Notes on sheets that contain iodine: layer spacing, energy above the bulk and mean nearest-neighbour distance

Below you find the layer spacing, energy above the bulk and mean nearest-neighbour distance for 12 sheets that contain iodine. The numbers are calculated values. We used PBE+D3(BJ) in GPAW.

```json
[
  {"crystal": "BiTeI", "form": "4 layers", "layer spacing (Å)": 6.87, "energy above the bulk (J/m²)": 0.35, "mean nearest-neighbour distance (Å)": 3.1147},
  {"crystal": "CdGeI4", "form": "3 layers", "layer spacing (Å)": 6.88, "energy above the bulk (J/m²)": 0.22, "mean nearest-neighbour distance (Å)": 3.0000},
  {"crystal": "SrIF", "form": "2 layers", "layer spacing (Å)": 8.92, "energy above the bulk (J/m²)": 0.29, "mean nearest-neighbour distance (Å)": 2.8135},
  {"crystal": "MgIBr", "form": "2 layers", "layer spacing (Å)": 6.56, "energy above the bulk (J/m²)": 0.22, "mean nearest-neighbour distance (Å)": 2.7743},
  {"crystal": "CrI2", "form": "2 layers", "layer spacing (Å)": 6.63, "energy above the bulk (J/m²)": 0.29, "mean nearest-neighbour distance (Å)": 2.7414},
  {"crystal": "TaMoAs2I2", "form": "2 layers", "layer spacing (Å)": 6.39, "energy above the bulk (J/m²)": 0.93, "mean nearest-neighbour distance (Å)": 2.6363},
  {"crystal": "TiPI", "form": "2 layers", "layer spacing (Å)": 6.07, "energy above the bulk (J/m²)": 0.64, "mean nearest-neighbour distance (Å)": 2.5659},
  {"crystal": "RhAsI", "form": "3 layers", "layer spacing (Å)": 5.41, "energy above the bulk (J/m²)": 0.83, "mean nearest-neighbour distance (Å)": 2.5579},
  {"crystal": "PtPI", "form": "4 layers", "layer spacing (Å)": 5.35, "energy above the bulk (J/m²)": 0.78, "mean nearest-neighbour distance (Å)": 2.5554},
  {"crystal": "Zn2PI", "form": "2 layers", "layer spacing (Å)": 7.12, "energy above the bulk (J/m²)": 0.33, "mean nearest-neighbour distance (Å)": 2.4062},
  {"crystal": "Y2C2IBr", "form": "2 layers", "layer spacing (Å)": 10.11, "energy above the bulk (J/m²)": 0.27, "mean nearest-neighbour distance (Å)": 2.2082},
  {"crystal": "Be2PI", "form": "2 layers", "layer spacing (Å)": 6.61, "energy above the bulk (J/m²)": 0.46, "mean nearest-neighbour distance (Å)": 2.1753}
]
```

In most cases a higher energy above the bulk goes with a smaller layer spacing. Take Zn2PI and MgIBr. The energy above the bulk of Zn2PI is higher, 0.33 J/m² against 0.22 J/m². But its layer spacing is larger, 7.12 Å against 6.56 Å.